The density and minimum optical phonon frequency of crystals that contain sodium, as calculated

For 14 crystals that contain sodium, I calculated the density and minimum optical phonon frequency with optB88-vdW in SIESTA, and the results are in the table below. The mean atomic mass in the table is not a calculated result. It follows directly from the formula.

| crystal | density (g/cm³) | mean atomic mass (u) | min. optical phonon at Γ (cm⁻¹) |
|---|---|---|---|
| NaBi (P4/mmm) | 6.625 | 115.98 | 106 |
| NaPb (P4/mmm) | 6.663 | 115.09 | 111 |
| NaSrSb (half-Heusler) | 3.520 | 77.46 | 129 |
| NaInBr4 (P3m1) | 4.351 | 76.24 | 29 |
| NaSb (P4/mmm) | 4.526 | 72.38 | 113 |
| Na3Bi (P6_3/mmc) | 3.722 | 69.49 | 36 |
| NaYAsBr (P4/mmm) | 4.375 | 66.68 | 64 |
| NaSrAs (half-Heusler) | 3.329 | 61.84 | 156 |
| Na2Te (antifluorite) | 2.981 | 57.86 | 141 |
| NaAs (P4/mmm) | 3.907 | 48.96 | 143 |
| Na3Sb (P6_3/mmc) | 2.694 | 47.68 | 47 |
| NaSrP (half-Heusler) | 2.714 | 47.19 | 173 |
| Na2Zn (I4/mcm) | 2.446 | 37.12 | 79 |
| Na3As (Fm-3m) | 2.648 | 35.97 | 95 |

I can't see any clear relation between the minimum optical phonon frequency and the mean atomic mass in this table. Looking at minimum optical phonon frequency, NaSrP comes out highest at 173 cm⁻¹ and NaInBr4 lowest at 29 cm⁻¹.